Calculated Debye temperature, effective electron mass and mean nearest-neighbour distance of crystals that contain lithium

The following table gives Debye temperature, effective electron mass and mean nearest-neighbour distance for 14 crystals that contain lithium. The values were obtained from PBEsol calculations performed with GPAW. The values of mean atomic mass derive from the composition, not from the calculations.

\begin{tabular}{lrrrrr}
\hline
crystal & structure & elastic Debye temperature (K) & electron mass (mₑ) & mean nearest-neighbour distance (Å) & mean atomic mass (u) \\
\hline
KLiZnTe2 & I-4m2 & 174.95 & 0.17 & 2.9017 & 73 \\
SrLiAs & P-6m2 & 307.45 & 0.77 & 2.7880 & 56 \\
Li2HgI4 & P-42m & 102.37 & 0.25 & 2.7588 & 103 \\
NaLiSe & P4/nmm & 308.39 & 0.25 & 2.7298 & 36 \\
Li4Mg4BiAs3 & P-43m & 354.36 & 0.17 & 2.7127 & 47 \\
Li2AlInTe4 & I-4 & 167.86 & 0.49 & 2.6725 & 83 \\
LiScS2 & R-3m & 487.35 & 0.53 & 2.5740 & 29 \\
Li2Ga2TeSe3 & C2 & 215.22 & 0.23 & 2.4754 & 65 \\
Li2AlInSe4 & I-4 & 220.27 & 0.25 & 2.4584 & 59 \\
Li3NbTe3S & R3m & 119.66 & 1.39 & 2.4569 & 66 \\
Li3NbTe2S2 & Cmm2 & 139.14 & 1.34 & 2.4217 & 54 \\
LiAgS & Cmcm & 168.80 & 0.35 & 2.3941 & 49 \\
Li3NbTeS3 & R3m & 164.78 & 1.70 & 2.3808 & 42 \\
NaLiH2 & P4/mmm & 705.66 & 0.44 & 2.2243 & 8 \\
\hline
\end{tabular}

Debye temperature and mean atomic mass broadly run against each other in this set, with a higher Debye temperature usually matched by a lower mean atomic mass. The tendency does not hold for Li2AlInSe4 compared with Li3NbTeS3. Although the Debye temperature of Li2AlInSe4 is higher, 220.27 K as opposed to 164.78 K, its mean atomic mass of 59 u is higher than the 42 u of Li3NbTeS3. Although their Debye temperature is almost equal, at 167.86 K for Li2AlInTe4 and 164.78 K for Li3NbTeS3, the two differ markedly in mean atomic mass: 83 u against 42 u.